I've put the density of states near the Fermi level, distance to the site's neighbours and change in volume per atom of 10 niobium-doped crystals into the table below. The figures come from PBEsol calculations run in the unnamed plane-wave code.

| crystal | crystal structure | defect | DOS within 0.4 eV of the Fermi level (states/eV per atom) | mean distance to neighbours (Å) | change in volume (%) |
|---|---|---|---|---|---|
| TaSi2C3 | P3m1 | Nb-doped, cell of 48 atoms | 0.216 | 2.06 | -0.052 |
| Zr3TaC4 | Pm-3m | Nb-doped, cell of 32 atoms | 0.255 | 2.25 | -0.889 |
| HfN | rock salt | Nb-doped, cell of 54 atoms | 0.293 | 2.28 | -0.242 |
| VMoB4 | Pmmm | Nb-doped, cell of 24 atoms | 0.446 | 2.38 | 2.177 |
| Cr2WP3 | P-6m2 | Nb-doped, cell of 24 atoms | 0.546 | 2.42 | 2.528 |
| TaWSi4 | Cmmm | Nb-doped, cell of 36 atoms | 0.253 | 2.64 | 0.028 |
| VRu | CsCl type | Nb-doped, cell of 32 atoms | 1.554 | 2.67 | 1.375 |
| VIr | P4/mmm | Nb-doped, cell of 32 atoms | 1.037 | 2.74 | 1.077 |
| V3Pd | Pm-3n | Nb-doped, cell of 32 atoms | 1.329 | 2.81 | 1.171 |
| Ti2Sn | P6_3/mmc | Nb-doped, cell of 36 atoms | 0.900 | 3.01 | 0.113 |

In most cases a larger distance to the site's neighbours goes with a higher density of states near the Fermi level, although there are exceptions. The trend breaks down for Nb-doped Ti2Sn and Nb-doped VRu. Although Nb-doped Ti2Sn has the larger distance to the site's neighbours of the two (3.01 Å and 2.67 Å), its density of states near the Fermi level is lower than that of Nb-doped VRu (0.900 states/eV per atom and 1.554 states/eV per atom). The same happens with Nb-doped TaWSi4 and Nb-doped HfN. Nb-doped TaWSi4 has the larger distance to the site's neighbours, at 2.64 Å compared with 2.28 Å, and yet its density of states near the Fermi level is lower, at 0.253 states/eV per atom compared with 0.293 states/eV per atom for Nb-doped HfN.